**Computed shear modulus, volume per atom and Debye temperature of selected crystals of four elements**

Here we collect calculated shear modulus, volume per atom and Debye temperature for 8 crystals of four elements. The calculations used MACE-MPA-0 and were run in MACE. The mean atomic mass is included for reference. It is fixed by the formula, not computed.

```
crystal	structure	shear modulus (GPa)	volume per atom (Å³)	elastic Debye temperature (K)	mean atomic mass (u)
AlWMoC	P3m1	96	13.1	435	80
AlCoCuRh	F-43m	67	12.6	407	63
MgMoPb2O6	C2/m	54	13.1	368	63
ZrHfN2O	Cm	78	12.3	438	63
HfTiCrN3	Imm2	97	10.0	510	53
LaY5Nb2O14	C2/m	70	13.8	495	45
VPbB2O6	R-3	39	11.6	399	38
Zr2TiSi3O12	P2	20	16.3	348	28
```

The Debye temperature and the shear modulus tend to go together in this table: a higher Debye temperature usually comes with a higher shear modulus. LaY5Nb2O14 and AlWMoC go against this trend. LaY5Nb2O14 has the higher Debye temperature of the two (495 K against 435 K), yet its shear modulus (70 GPa) is lower than that of AlWMoC (96 GPa). Whether all of these crystals can be made is not something these calculations show, and some of them exist only on paper.